# A survey of point defects in crystals that contain molybdenum: computed substitution energy and change in volume per atom

Gathered in the table are 10 point defects in crystals that contain molybdenum, together with their substitution energy and change in volume per atom as calculated with the unnamed code using rVV10.

| crystal | crystal structure | defect | substitution energy (eV) | change in volume (%) |
|---|---|---|---|---|
| TiMoSe2S2 | P3m1 | F-doped, cell of 24 atoms | -0.54 | -1.77 |
| Mo2Te3S | P3m1 | As-doped, cell of 24 atoms | 0.24 | -1.39 |
| WMo3Te8 | P-6m2 | Se-doped, cell of 36 atoms | -0.53 | -0.78 |
| WMoTe2S2 | P3m1 | V-doped, cell of 24 atoms | -0.61 | -0.45 |
| MoSeS | P-6m2 | As-doped, cell of 24 atoms | 1.46 | -0.31 |
| NbMoTe2Se2 | P-6m2 | Ta-doped, cell of 24 atoms | 0.17 | 0.26 |
| MoO3 | P2_1/m | N-doped, cell of 32 atoms | 4.49 | 0.33 |
| W3MoSe8 | P-6m2 | I-doped, cell of 48 atoms | 1.63 | 0.84 |
| MoS2 | P6_3/mmc | Al-doped, cell of 24 atoms | 2.88 | 0.91 |
| MoSe2 | P6_3/mmc | Pd-doped, cell of 24 atoms | 3.12 | 1.10 |

Of the crystals in the table, Pd-doped MoSe2 has the largest change in volume per atom, at 1.10 %, while F-doped TiMoSe2S2 has the smallest, at -1.77 %. On the whole, the change in volume per atom and the substitution energy rise together: where the change in volume per atom is larger, the substitution energy is usually higher too. One departure from the trend concerns V-doped WMoTe2S2 and As-doped Mo2Te3S. Although the change in volume per atom of V-doped WMoTe2S2 is larger, at -0.45 % compared with -1.39 %, its substitution energy is lower, -0.61 eV against 0.24 eV. Another case runs against the tendency. Although the change in volume per atom of Al-doped MoS2 (0.91 %) is larger than that of N-doped MoO3 (0.33 %), its substitution energy, at 2.88 eV, is lower than the 4.49 eV found for N-doped MoO3. The 5 crystals that contain sulfur have a mean change in volume per atom of -0.60 %, compared with 0.35 % for the remainder.

Only neutral defects are considered, and their energies are stated for atoms exchanged with the pure elements.